## Crystals with the rock-salt structure: band gaps

Here we look at 10 crystals with the rock-salt structure. Their band gaps were calculated with PBE0@PBE, using GPAW 26.7.0, and are given in the table. The geometries were relaxed first, using r2SCAN, and then kept fixed for these calculations. Only the mean atomic mass is not a calculated result here. It follows from the formula alone.

```
crystal  band gap (eV)  mean atomic mass (u)
LiF             12.471                  13.0
KF               9.180                  29.0
NaBr             6.106                  51.4
SrO              5.761                  51.8
MgTe             1.720                  76.0
RbBr             6.166                  82.7
BaS              3.811                  84.7
RbI              5.516                 106.2
PbS              1.541                 119.6
BaTe             2.973                 132.5
```

Crystals with a higher mean atomic mass mostly have a smaller band gap. One case that goes against this is RbI compared with MgTe. With a mean atomic mass of 106.2 u against 76.0 u, RbI has the higher mean atomic mass, but its band gap of 5.516 eV is larger than the 1.720 eV of MgTe. Looking at the band gap, the two ends are LiF (12.471 eV) and PbS (1.541 eV).